**Calculated volume per atom and density of crystals of space group R3m**

For 6 crystals of space group R3m, the volume per atom and density were calculated with PBE using VASP, and the results are collected in the following table. Of the quantities in the table, the mean atomic mass is the one that follows from the formula rather than from a calculation.

```
crystal    mean atomic mass (u)  volume per atom (Å³)  density (g/cm³)
Li4CuAgP2                    33                13.293              4.1
MgCu4S5                      44                18.792              3.9
Zn3CdO4                      47                13.448              5.8
Ga5As2N3                     54                16.102              5.6
Pb7SeS6                     123                35.850              5.7
SiSn5Pb4                    145                37.565              6.4
```

Among all entries, the largest volume per atom is found for SiSn5Pb4 and the smallest volume per atom for Li4CuAgP2, with values of 37.565 Å³ and 13.293 Å³ respectively. The mean atomic mass and the volume per atom broadly rise together. Where the mean atomic mass is higher, the volume per atom is usually larger too. Comparing Zn3CdO4 with MgCu4S5 shows a departure from the tendency: Zn3CdO4 has the higher mean atomic mass (47 u versus 44 u) but the smaller volume per atom (13.448 Å³ versus 18.792 Å³).

Volumes calculated with PBE tend to be slightly larger than measured, so that the densities come out slightly too low.